This table collects calculated shear modulus, elastic constant C33, volume per atom and elastic constant C11 for 15 crystals of space group P3m1, obtained with GFN1-xTB as implemented in tblite.

```
crystal,shear modulus (GPa),C33 (GPa),volume per atom (Å³),C11 (GPa)
SiGe3Sn2,18.0,122,26.358,84
GaInAsP,27.1,134,24.391,100
Ga3InAs4,25.3,125,24.356,95
Ga2InP3,34.8,139,23.451,120
Si2Ge,42.1,150,22.722,143
Al4Ga2As5P,30.6,129,22.276,110
AlGa2P3,37.6,132,22.113,126
Al2Ga4As5N,25.0,126,21.338,100
Al4Ga2As5N,25.7,128,20.618,106
Si4GeSnC2,39.2,190,17.324,146
NbW3Se2S6,26.1,92,17.236,177
Si5Ge3SnC3,41.5,216,17.114,161
Si3GeC4,127.8,426,11.720,380
NbSi5C6,99.7,368,11.707,346
SiC2,155.7,621,9.434,426
```

Where the elastic constant C11 is higher, the volume per atom is in most cases smaller. For Si2Ge and Al4Ga2As5N, the tendency is reversed. Although Si2Ge has the higher elastic constant C11 (143 GPa against 106 GPa), its volume per atom of 22.722 Å³ is larger than that of Al4Ga2As5N, 20.618 Å³. The volume per atom ranges from 9.434 Å³ for SiC2 to 26.358 Å³ for SiGe3Sn2. A mean volume per atom of 13.460 Å³ holds for the 5 crystals that contain carbon, against 22.486 Å³ for all others.